This table holds calculated band gaps for 8 crystals that contain oxygen. The calculations used G0W0@PBE and were run in VASP. The crystal structures used here had been relaxed beforehand with PBEsol. Mean atomic masses are taken from the formulas and are not calculated results.

```
crystal    structure  mean atomic mass (u)  band gap (eV)
LiBO2          I-42d                 12.44          9.916
Ti3SiO8         P2/m                 24.97          3.168
NaCoO2         P-3m1                 28.48          1.988
MgZnO2            Cm                 30.42          3.730
TaNbO5            Cm                 50.55          3.491
Ba2AlSbO6      Fm-3m                 51.94          3.324
ZrHfO4            C2                 55.62          6.370
BaO        rock salt                 76.66          3.118
```

The band gap does not follow the mean atomic mass in any clear way here. The band gap is largest for LiBO2 (9.916 eV) and smallest for NaCoO2 (1.988 eV).